The table lists the maximum zone-centre phonon frequency without LO shift and Debye temperature of 10 crystals that contain copper. All values were calculated with PET-OMat-S in UPET.

| crystal | structure | max. phonon at Γ, no LO shift (cm⁻¹) | elastic Debye temperature (K) |
|---|---|---|---|
| Co6CuPd | Pmm2 | 294.1 | 419 |
| CoCuAgSn | Pmmm | 199.6 | 258 |
| CuPd2Sn | P3m1 | 215.5 | 189 |
| GaNi2Cu2Ag3 | Pmmm | 218.8 | 283 |
| NiCu2Sn | Pmmn | 225.4 | 293 |
| CuCl | zinc blende | 135.3 | 194 |
| AlCuAg | half-Heusler | 225.4 | 125 |
| Cu2C | antifluorite | 334.4 | 489 |
| ZrAl2Cu | P4/nmm | 320.3 | 409 |
| CoCu4Ag3 | Pmm2 | 212.3 | 251 |

The maximum zone-centre phonon frequency without LO shift is highest for Cu2C, at 334.4 cm⁻¹, and lowest for CuCl, at 135.3 cm⁻¹. Where the Debye temperature is higher, the maximum zone-centre phonon frequency without LO shift is mostly higher too. Compare CoCuAgSn with AlCuAg. With 258 K against 125 K, CoCuAgSn has the higher Debye temperature. Its maximum zone-centre phonon frequency without LO shift, however, is lower, at 199.6 cm⁻¹ against 225.4 cm⁻¹.